The table lists mean nearest-neighbour distance, longitudinal speed of sound and density of states near the Fermi level for 15 crystals that contain molybdenum, all calculated with PBEsol in Quantum ESPRESSO.

| crystal | structure | mean nearest-neighbour distance (Å) | longitudinal speed of sound (km/s) | DOS within 0.2 eV of the Fermi level (states/eV per atom) |
|---|---|---|---|---|
| MoSi3C4 | P3m1 | 1.90 | 9.8 | 0.171 |
| MoP2 | C2/m | 2.38 | 7.7 | 0.223 |
| BaMoO3 | cubic perovskite | 2.17 | 6.7 | 0.370 |
| TiMoN | P3m1 | 2.06 | 7.6 | 0.398 |
| NbWMo2 | Heusler | 2.74 | 5.9 | 0.488 |
| MoSiAs | P4/nmm | 2.55 | 6.4 | 0.571 |
| TaNbMo2 | P4/mmm | 2.76 | 5.5 | 0.592 |
| NbMo | Cmme | 2.71 | 6.0 | 0.637 |
| TaNbMo2 | Cmmm | 2.74 | 5.4 | 0.665 |
| Al2Ru3Mo3 | R32 | 2.48 | 6.3 | 0.802 |
| RuMoN2 | P-3m1 | 2.14 | 7.4 | 0.813 |
| Ru3Mo | Cu3Au type | 2.69 | 6.9 | 0.890 |
| AlRu2Mo | Heusler | 2.62 | 6.4 | 0.907 |
| TiMo3 | Pm-3n | 2.57 | 6.0 | 0.919 |
| CoMoSi | half-Heusler | 2.38 | 6.8 | 1.313 |

The highest longitudinal speed of sound in the table belongs to MoSi3C4 (9.8 km/s), the lowest longitudinal speed of sound to TaNbMo2 (Cmmm) (5.4 km/s). Sorting by mean nearest-neighbour distance roughly reverses the order by longitudinal speed of sound, with a larger mean nearest-neighbour distance usually meaning a lower longitudinal speed of sound.

Compared with Al2Ru3Mo3, Ru3Mo has a larger mean nearest-neighbour distance, 2.69 Å against 2.48 Å, and nevertheless a higher longitudinal speed of sound, 6.9 km/s against 6.3 km/s. Averaged over the 4 crystals that contain niobium, the longitudinal speed of sound is 5.7 km/s. The remaining crystals average 7.1 km/s.